The values below are density of states near the Fermi level and Fermi velocity of 10 crystals of the CsCl type, computed with PBE as implemented in FLEUR. Before these calculations, all structures had been relaxed with PBEsol. Mean atomic masses are taken from the formulas, while all other values are calculated.

```
crystal	DOS within 0.2 eV of the Fermi level (states/eV per atom)	mean Fermi velocity (×10⁵ m/s)	mean atomic mass (u)
MnCo	0.867	3.037	56.94
WSi	1.084	4.742	105.96
AuPd	0.637	4.744	151.69
LaBe	0.854	4.818	73.96
NiB	0.445	5.791	34.75
NiSi	0.280	7.007	43.39
LuAu	0.481	7.189	185.97
SrTl	0.565	7.796	146.00
PdSi	0.341	9.294	67.25
ZnAu	0.237	14.582	131.18
```

As a tendency, density of states near the Fermi level and Fermi velocity move in opposite directions across these crystals. SrTl has a higher density of states near the Fermi level than NiB (0.565 states/eV per atom against 0.445 states/eV per atom), yet its Fermi velocity is higher: 7.796 ×10⁵ m/s against 5.791 ×10⁵ m/s. Of all entries, WSi has the highest density of states near the Fermi level, 1.084 states/eV per atom, and ZnAu the lowest, 0.237 states/eV per atom.